Results for crystals that contain aluminium: effective electron mass, effective hole mass and band gap

I've put the effective electron mass, effective hole mass and band gap of 12 crystals that contain aluminium into the table below. The figures come from PW91 calculations run in SIESTA. I should mention that the crystal structures were relaxed beforehand with PBE, not with the method used here. The mean atomic mass follows from the formula alone and needs no calculation of this kind.

```json
[
  {"crystal": "ZrAl2PbO6", "structure": "R32", "electron mass (mₑ)": 2.056, "hole mass (mₑ)": 1.4, "band gap (eV)": 2.203, "mean atomic mass (u)": 44.84},
  {"crystal": "Al3GaInN5", "structure": "R3m", "electron mass (mₑ)": 0.228, "hole mass (mₑ)": 0.7, "band gap (eV)": 1.321, "mean atomic mass (u)": 33.55},
  {"crystal": "ScAl3In2N6", "structure": "Cm", "electron mass (mₑ)": 0.239, "hole mass (mₑ)": 1.1, "band gap (eV)": 1.762, "mean atomic mass (u)": 36.63},
  {"crystal": "AlInCdO4", "structure": "R3m", "electron mass (mₑ)": 0.206, "hole mass (mₑ)": 3.0, "band gap (eV)": 0.917, "mean atomic mass (u)": 45.46},
  {"crystal": "BaZrAl2O6", "structure": "R32", "electron mass (mₑ)": 0.871, "hole mass (mₑ)": 1.1, "band gap (eV)": 3.021, "mean atomic mass (u)": 37.85},
  {"crystal": "Sc5AlIn2N8", "structure": "P3m1", "electron mass (mₑ)": 0.319, "hole mass (mₑ)": 1.0, "band gap (eV)": 1.572, "mean atomic mass (u)": 37.09},
  {"crystal": "ScAlGa2In2N6", "structure": "Cm", "electron mass (mₑ)": 0.167, "hole mass (mₑ)": 0.5, "band gap (eV)": 1.267, "mean atomic mass (u)": 43.76},
  {"crystal": "AlGa5In2N8", "structure": "P3m1", "electron mass (mₑ)": 0.124, "hole mass (mₑ)": 0.5, "band gap (eV)": 0.606, "mean atomic mass (u)": 44.83},
  {"crystal": "HfAl2PbO6", "structure": "Imm2", "electron mass (mₑ)": 1.134, "hole mass (mₑ)": 1.3, "band gap (eV)": 3.036, "mean atomic mass (u)": 53.56},
  {"crystal": "BaHfAl2O6", "structure": "Imm2", "electron mass (mₑ)": 1.605, "hole mass (mₑ)": 1.2, "band gap (eV)": 3.871, "mean atomic mass (u)": 46.58},
  {"crystal": "Sc2AlGaS6", "structure": "R3", "electron mass (mₑ)": 0.688, "hole mass (mₑ)": 0.7, "band gap (eV)": 1.019, "mean atomic mass (u)": 37.90},
  {"crystal": "AlAsO3", "structure": "R3m", "electron mass (mₑ)": 0.756, "hole mass (mₑ)": 1.4, "band gap (eV)": 3.726, "mean atomic mass (u)": 29.98}
]
```

BaHfAl2O6 has the largest band gap in the table, at 3.871 eV, and AlGa5In2N8 the smallest, at 0.606 eV. On the whole, crystals with a larger band gap also have a larger effective electron mass, though not without exceptions. AlAsO3 goes against this: its band gap is larger than that of ZrAl2PbO6 (3.726 eV against 2.203 eV), yet its effective electron mass is smaller (0.756 mₑ against 2.056 mₑ). The mean band gap is 1.241 eV for the 6 crystals that contain indium and 2.813 eV for all the others. These results don't show whether each crystal can be made, and a few of them have only ever existed on paper.